11 crystals of three elements were calculated with SevenNet-l3i5 in SevenNet. The table gives their density, longitudinal speed of sound and formation energy.

| crystal | structure | density (g/cm³) | longitudinal speed of sound (km/s) | formation energy (eV/atom) |
|---|---|---|---|---|
| CaSn2Pb | P4/mmm | 7.059 | 2.683 | -0.35 |
| LuPd4P2 | P4_2/mnm | 9.692 | 4.053 | -0.81 |
| Na7LiO8 | C2/m | 2.491 | 5.403 | -1.06 |
| HfSiC2 | P6_3mc | 7.024 | 5.775 | -0.04 |
| W2Si3Ge | Pm | 10.270 | 5.817 | -0.25 |
| V2MnRu | P4/mmm | 8.311 | 6.960 | -0.34 |
| TaNbN2 | Ama2 | 11.363 | 7.187 | -1.15 |
| HfSi4C5 | I-4 | 5.164 | 7.788 | -0.23 |
| FeCo2Ni | P-6m2 | 9.040 | 7.957 | 0.05 |
| TiMo2C3 | P-6m2 | 7.313 | 8.243 | -0.24 |
| Sc3AlO6 | R3 | 3.864 | 8.651 | -3.35 |

Sorting by longitudinal speed of sound gives no recognizable pattern in formation energy. The longitudinal speed of sound is highest for Sc3AlO6 at 8.651 km/s and lowest for CaSn2Pb at 2.683 km/s.